This entry collects calculated values of the distance to the site's neighbours and change in volume per atom for 14 antimony-doped crystals that contain sulfur. All calculations were carried out in VASP at the PBE level.

| crystal | crystal structure | defect | mean distance to neighbours (Å) | change in volume (%) |
|---|---|---|---|---|
| Pb3TeSeS | P3m1 | Sb-doped, cell of 24 atoms | 3.1684 | −1.040 |
| Cd5Te4S | R3m | Sb-doped, cell of 30 atoms | 3.0431 | 1.686 |
| SnSeS | C2 | Sb-doped, cell of 24 atoms | 2.9823 | 0.477 |
| Li2Mg3As2S | P4/mmm | Sb-doped, cell of 32 atoms | 2.9155 | 2.270 |
| Mg2Pb4SeS5 | P3m1 | Sb-doped, cell of 36 atoms | 2.8848 | −0.863 |
| CdHgTeS | Pmm2 | Sb-doped, cell of 32 atoms | 2.8363 | 1.158 |
| Na2LiSc3S6 | P2/m | Sb-doped, cell of 24 atoms | 2.7649 | 2.590 |
| Hg2SeS | P3m1 | Sb-doped, cell of 36 atoms | 2.7497 | 0.977 |
| AlGaCdS4 | P2 | Sb-doped, cell of 28 atoms | 2.7151 | 3.005 |
| Cd3HgSeS3 | P3m1 | Sb-doped, cell of 32 atoms | 2.6797 | 2.486 |
| SnS2 | Fd-3m | Sb-doped, cell of 24 atoms | 2.6624 | 0.314 |
| ZnHgTeS | R3m | Sb-doped, cell of 28 atoms | 2.6454 | −0.098 |
| Zn3TeSeS | P3m1 | Sb-doped, cell of 36 atoms | 2.5709 | 0.847 |
| Cu2ZnSnS4 | I-4 | Sb-doped, cell of 32 atoms | 2.5666 | 0.747 |

For this set of crystals, knowing the change in volume per atom gives little indication of the distance to the site's neighbours. For the subset of 3 crystals that contain zinc, the average distance to the site's neighbours amounts to 2.5943 Å, whereas the other crystals give an average of 2.8547 Å.